In this example, 15 point defects in crystals that contain arsenic are compared. Their maximum gap near the Fermi level, maximum shift of a host atom and outward shift of the neighbours were calculated with PBEsol, using GPAW.

```json
[
  {"crystal": "GaAl3As4", "crystal structure": "Amm2", "defect": "As vacancy (next to 4 Al), cell of 31 atoms", "max. gap near the Fermi level (eV)": 0.52, "max. shift of a host atom (Å)": 0.398, "mean outward shift of neighbours (Å)": -0.29},
  {"crystal": "Al2Ga3In2As7", "crystal structure": "Cm", "defect": "As vacancy (next to 2 Ga and 2 In), cell of 27 atoms", "max. gap near the Fermi level (eV)": 0.33, "max. shift of a host atom (Å)": 0.913, "mean outward shift of neighbours (Å)": -0.27},
  {"crystal": "AlGa2As3", "crystal structure": "Imm2", "defect": "As-on-Ga antisite, −1% biaxial strain in the (001) plane, cell of 30 atoms", "max. gap near the Fermi level (eV)": 0.44, "max. shift of a host atom (Å)": 0.142, "mean outward shift of neighbours (Å)": 0.12},
  {"crystal": "GaAlAs2", "crystal structure": "P3m1", "defect": "Al vacancy, −0.8% biaxial strain in the (0001) plane, cell of 35 atoms", "max. gap near the Fermi level (eV)": 0.62, "max. shift of a host atom (Å)": 0.334, "mean outward shift of neighbours (Å)": -0.28},
  {"crystal": "Al5Ga2As7", "crystal structure": "C2", "defect": "Ga-on-Al antisite (site 3 of 3), cell of 28 atoms", "max. gap near the Fermi level (eV)": 1.31, "max. shift of a host atom (Å)": 0.006, "mean outward shift of neighbours (Å)": 0.01},
  {"crystal": "AlGaSbAs", "crystal structure": "P3m1", "defect": "As-on-Sb antisite, cell of 36 atoms", "max. gap near the Fermi level (eV)": 0.36, "max. shift of a host atom (Å)": 0.145, "mean outward shift of neighbours (Å)": -0.13},
  {"crystal": "Al4As3P", "crystal structure": "Pmm2", "defect": "P-on-As antisite (site 1 of 2), cell of 32 atoms", "max. gap near the Fermi level (eV)": 1.22, "max. shift of a host atom (Å)": 0.065, "mean outward shift of neighbours (Å)": -0.06},
  {"crystal": "AlGa4As5", "crystal structure": "Cm", "defect": "As vacancy (site 3 of 5), cell of 29 atoms", "max. gap near the Fermi level (eV)": 0.39, "max. shift of a host atom (Å)": 0.726, "mean outward shift of neighbours (Å)": -0.26},
  {"crystal": "InAs", "crystal structure": "zinc blende", "defect": "As vacancy, cell of 31 atoms", "max. gap near the Fermi level (eV)": 0.34, "max. shift of a host atom (Å)": 0.311, "mean outward shift of neighbours (Å)": -0.31},
  {"crystal": "AsP", "crystal structure": "–", "defect": "As-on-P antisite (site 3 of 3), sheet, cell of 36 atoms", "max. gap near the Fermi level (eV)": 0.48, "max. shift of a host atom (Å)": 0.117, "mean outward shift of neighbours (Å)": 0.06},
  {"crystal": "Ca3AsCl3", "crystal structure": "Pm-3m", "defect": "Cl-on-As antisite, cell of 28 atoms", "max. gap near the Fermi level (eV)": 1.98, "max. shift of a host atom (Å)": 0.082, "mean outward shift of neighbours (Å)": 0.08},
  {"crystal": "Al2AsP", "crystal structure": "R3m", "defect": "As-on-P antisite, +1.2% biaxial strain in the (0001) plane, cell of 52 atoms", "max. gap near the Fermi level (eV)": 1.31, "max. shift of a host atom (Å)": 0.065, "mean outward shift of neighbours (Å)": 0.06},
  {"crystal": "Al2SbAs", "crystal structure": "Cm", "defect": "As-on-Sb antisite (site 3 of 3), cell of 24 atoms", "max. gap near the Fermi level (eV)": 0.78, "max. shift of a host atom (Å)": 0.127, "mean outward shift of neighbours (Å)": -0.12},
  {"crystal": "AlGa3In2As6", "crystal structure": "Pm", "defect": "Al-on-In antisite (site 1 of 2), cell of 24 atoms", "max. gap near the Fermi level (eV)": 0.33, "max. shift of a host atom (Å)": 0.138, "mean outward shift of neighbours (Å)": -0.11},
  {"crystal": "Al5GaAs6", "crystal structure": "P3m1", "defect": "As vacancy (site 6 of 6), cell of 35 atoms", "max. gap near the Fermi level (eV)": 0.51, "max. shift of a host atom (Å)": 0.566, "mean outward shift of neighbours (Å)": -0.33}
]
```

- When the mean maximum gap near the Fermi level is taken separately, 0.33 eV is obtained for the 3 crystals that contain indium and 0.83 eV for the others.
- As a rule, crystals with a larger maximum shift of a host atom are seen to have a smaller maximum gap near the Fermi level, although there are exceptions.
- The trend does not hold everywhere. Compared with the Al-on-In antisite in AlGa3In2As6, the As vacancy in Al5GaAs6 has a larger maximum shift of a host atom (0.566 Å against 0.138 Å), but its maximum gap near the Fermi level is larger (0.51 eV against 0.33 eV).
- A second case of this kind is given by the As vacancy in GaAl3As4 and the As-on-Ga antisite in AlGa2As3. The maximum shift of a host atom is 0.398 Å for the As vacancy in GaAl3As4 and 0.142 Å for the As-on-Ga antisite in AlGa2As3, so it is larger for the As vacancy in GaAl3As4. The maximum gap near the Fermi level, however, is 0.52 eV for the As vacancy in GaAl3As4 and 0.44 eV for the As-on-Ga antisite in AlGa2As3, which means that it is larger for the As vacancy in GaAl3As4.